We calculated the elastic constant C13, formation energy, Debye temperature and elastic constant C33 for 14 crystals that contain sulfur with WC in SIESTA. The results are given in the table.

| crystal | structure | C13 (GPa) | formation energy (eV/atom) | elastic Debye temperature (K) | C33 (GPa) |
|---|---|---|---|---|---|
| CsLi3S2 | P-3m1 | 6.27 | -1.069 | 158 | 8.6 |
| Al2S3 | R-3c | 58.15 | -1.191 | 569 | 181.7 |
| CdHgSeS | P3m1 | 45.06 | -0.424 | 156 | 84.4 |
| ZnPbS2 | R-3m | 65.54 | -0.665 | 267 | 138.5 |
| In2S3 | R-3c | 52.36 | -0.637 | 264 | 105.3 |
| Hg3TeS2 | I-4m2 | 52.62 | -0.234 | 149 | 64.0 |
| InAgS2 | R-3m | 62.55 | -0.447 | 243 | 105.0 |
| Sn3Te2S | P-3m1 | 40.29 | -0.384 | 242 | 72.2 |
| Pb2SO | R-3m | 63.59 | -0.854 | 235 | 116.1 |
| InAgS2 | I-42d | 59.76 | -0.480 | 198 | 75.6 |
| ZnSnS2 | R-3m | 64.70 | -0.625 | 292 | 117.0 |
| TlCuS2 | P-4m2 | 55.13 | -0.245 | 216 | 78.2 |
| Cd3TeS2 | I-4m2 | 48.53 | -0.511 | 183 | 62.4 |
| Sn2SeS3 | R-3m | 19.77 | -0.486 | 261 | 83.9 |

The table showed a tendency for the Debye temperature to be higher in crystals whose elastic constant C33 was higher. Comparing CdHgSeS with Sn3Te2S gave a counterexample. The elastic constant C33 of CdHgSeS, 84.4 GPa, was higher than that of Sn3Te2S, 72.2 GPa, whereas its Debye temperature, 156 K, was lower than the 242 K found for Sn3Te2S. In this set, the Debye temperature ranged from 149 K for Hg3TeS2 to 569 K for Al2S3.